**Crystals of space group Fmmm that contain selenium: lattice parameter a and lattice parameter b**

The lattice parameter a and lattice parameter b shown for the following 9 crystals of space group Fmmm that contain selenium were obtained by calculation, with r2SCAN as the method and VASP as the code. Mean atomic masses are derived from the formulas and are not outputs of the calculations.

| crystal | mean atomic mass (u) | a (Å) | b (Å) |
|---|---|---|---|
| GaInTeSe | 97.78 | 6.5853 | 11.7569 |
| Cs2PdPt2Se4 | 119.81 | 6.7326 | 11.1724 |
| TeSe3 | 91.13 | 5.6379 | 11.4867 |
| Cs2Pd3Se4 | 100.11 | 6.5589 | 11.1669 |
| Rb2Pt3Se4 | 119.12 | 6.6028 | 11.3660 |
| Cs2Pd2PtSe4 | 109.96 | 6.5239 | 11.3759 |
| Mg2SeS | 39.91 | 7.5355 | 10.6625 |
| Cs2Pt3Se4 | 129.66 | 6.6833 | 11.4365 |
| In2TeSe | 109.05 | 7.0490 | 11.8780 |

Of all entries, TeSe3 shows the smallest lattice parameter a, 5.6379 Å, while Mg2SeS shows the largest, 7.5355 Å. The lattice parameter a does not follow the lattice parameter b in any clear way across this set.

Some of these crystals exist only on paper, and calculations of this kind do not show which of them can be made.